Calculated formation energy, minimum direct gap and mean nearest-neighbour distance for crystals that contain germanium

Calculated formation energy, minimum direct gap and mean nearest-neighbour distance for 14 crystals that contain germanium are tabulated here. Method: PBEsol, program: VASP. The atomic mass column is taken from the formula and was not calculated.

```
crystal	structure	mean atomic mass (u)	formation energy (eV/atom)	minimum direct gap (eV)	mean nearest-neighbour distance (Å)
La3GeN3O2	Fmm2	62.6	-1.932	2.1	2.13
SiGe2	P-3m1	57.8	0.009	0.7	2.40
ZrGe3Sn2O9	Cmmm	46.0	-1.540	1.6	2.03
SiGe2Sn3N8	Pm	45.8	-0.116	1.0	1.87
ZrGe2SnO6	I4mm	45.1	-1.807	2.5	2.06
Si4Ge	R-3m	37.0	0.008	1.2	2.36
Si2Ge3SnN8	Imm2	36.1	-0.427	2.2	1.91
BaGeH2O4	I-42d	34.5	-1.950	4.4	1.47
ZrSi2Ge4SnO16	Cm	33.9	-2.172	2.1	1.87
ScGaSiGeO7	P1	29.8	-2.528	3.9	1.75
Mg2Zn2SiGeO8	Imm2	29.1	-2.237	2.4	1.82
KAlGeO4	P31c	29.0	-2.336	3.8	1.92
Si2GeC3	P3m1	27.5	-0.048	3.0	1.90
Si6GeSnO16	C2	25.7	-2.537	3.9	1.64
```

Of all entries, BaGeH2O4 has the largest minimum direct gap at 4.4 eV, while SiGe2 has the smallest at 0.7 eV. As a rule, though not without exceptions, a crystal with a higher mean atomic mass has a smaller minimum direct gap. BaGeH2O4 and Si2GeC3 run against this: BaGeH2O4 has the higher mean atomic mass (34.5 u against 27.5 u), yet its minimum direct gap is larger, 4.4 eV against 3.0 eV. Of the entries, 9 contain oxygen. Their minimum direct gap averages 3.0 eV, that of the others 1.6 eV. With almost equal mean atomic mass, 34.5 u for BaGeH2O4 and 33.9 u for ZrSi2Ge4SnO16, the two still differ clearly in minimum direct gap, at 4.4 eV and 2.1 eV.